For 13 crystals that contain cadmium, the table gives the volume per atom and formation energy as we calculate them with MACE-MPA-0, using MACE. We add the mean atomic mass from the formula. It is not a result of the calculations.

```
crystal,structure,mean atomic mass (u),volume per atom (Å³),formation energy (eV/atom)
HgCdTe2,P-4m2,142.05,36.89,-0.3400
HgCdTe2,P3m1,142.05,36.88,-0.3398
CaTiCd4Sb4,P2/m,102.46,27.12,-0.2052
CdSnAs2,I-42d,95.24,29.38,-0.1341
Cd5HgS6,P-3m1,79.58,21.08,-0.4180
ZnCd3S4,I-42m,66.36,24.59,-0.6831
ZrCdSeO2,P4/mmm,62.92,19.13,-1.8606
Mg2CdSnS4,P4/mmm,51.00,20.76,-0.8624
GaCdCuO3,P3m1,48.95,11.52,-1.1060
Ga2CdO4,R3m,45.12,12.50,-1.7218
Cd2As2O7,C2/m,44.24,14.53,-1.3956
Cs2CdFeSi6N6,Fm-3m,42.91,29.45,0.4693
SrCdAs2O7,P-1,41.99,14.49,-1.8337
```

Sorting the rows by volume per atom shows that the formation energy mostly grows along with it, so a larger volume per atom tends to mean a higher formation energy. ZrCdSeO2 and GaCdCuO3 go against this tendency: ZrCdSeO2 has the larger volume per atom (19.13 Å³ against 11.52 Å³), yet its formation energy is lower, -1.8606 eV/atom against -1.1060 eV/atom. A second exception involves HgCdTe2 (P-4m2) and CdSnAs2: HgCdTe2 (P-4m2) has the larger volume per atom (36.89 Å³ against 29.38 Å³), yet its formation energy is lower than that of CdSnAs2 (-0.3400 eV/atom against -0.1341 eV/atom). Of all entries, Cs2CdFeSi6N6 shows the highest formation energy (0.4693 eV/atom) and ZrCdSeO2 the lowest formation energy (-1.8606 eV/atom).